Computed mean nearest-neighbour distance and band gap of selected crystals of space group P-43m

This entry collects calculated values of the mean nearest-neighbour distance and band gap for 16 crystals of space group P-43m. All calculations were carried out in SIESTA at the LDA level.

```
crystal      mean nearest-neighbour distance (Å)  band gap (eV)
Si4Ge3C                                   2.1363          0.000
Cu3Ag2Se4                                 2.4800          0.000
In4As3N                                   2.3783          0.000
In4PN3                                    2.2266          0.000
Si4GeC3                                   1.9849          0.000
Ge3Sn4C                                   2.4121          0.000
Si5Ge3                                    2.3676          0.396
Ti4CoIr3Sb4                               2.5541          0.859
Ag4SO                                     2.0691          0.907
Al4AsP3                                   2.3731          1.105
Hf4CoIr3Sb4                               2.6259          1.269
Zr4CoIr3Sb4                               2.6464          1.284
ScIn3N4                                   2.1048          1.324
Cu3AgI4                                   2.5979          1.415
TaCu3S4                                   2.3067          1.914
ScAl3N4                                   1.9187          3.174
```

The series Ti4CoIr3Sb4 0.859 eV, Zr4CoIr3Sb4 1.284 eV, Hf4CoIr3Sb4 1.269 eV differs only in one element, taken from successive rows of the same group, but the band gap shows no monotonic trend along it. The band gap does not appear to follow the mean nearest-neighbour distance in any systematic way for the crystals listed here. Averaged over the 3 crystals that contain carbon, the band gap is 0.000 eV. For the others it is 1.050 eV. Calculations with LDA typically yield band gaps below the measured ones. Whether each of these crystals can actually be synthesized is not shown by such calculations. Some are known only as hypothetical structures.